Basal-plane product of resistivity and mean free path and mean nearest-neighbour distance of crystals that contain aluminium

Using PBEsol in the unnamed code, we computed the basal-plane product of resistivity and mean free path and mean nearest-neighbour distance of 12 crystals that contain aluminium. The table summarizes what came out.

```
crystal            basal-plane product of resistivity and mean free path (×10⁻¹⁶ Ω m²)  mean nearest-neighbour distance (Å)
AlWAsC (P3m1)                                                                   12.837                                 2.13
AlRu3W2 (P4/mmm)                                                                 5.517                                 2.63
LiAlGe (I4_1md)                                                                 13.782                                 2.62
Al3NiRhRu (P4mm)                                                                13.847                                 2.53
TaAlCoNi (P4mm)                                                                  7.208                                 2.49
NbAlRhW (P4mm)                                                                   9.069                                 2.67
Al2CuRu3 (P4/mmm)                                                                5.266                                 2.56
TiAlPt2 (P4mm)                                                                  23.869                                 2.58
Hf2AlC (R-3m)                                                                   13.679                                 2.43
AlAg (P4/nmm)                                                                    6.693                                 2.78
TiAl (P-3m1)                                                                     8.377                                 2.77
AlAu2 (I4/mcm)                                                                  20.089                                 2.67
```

The largest mean nearest-neighbour distance in the table belongs to AlAg, and the smallest mean nearest-neighbour distance belongs to AlWAsC. Comparing the basal-plane product of resistivity and mean free path column with the mean nearest-neighbour distance column, we find no clear pattern between the two.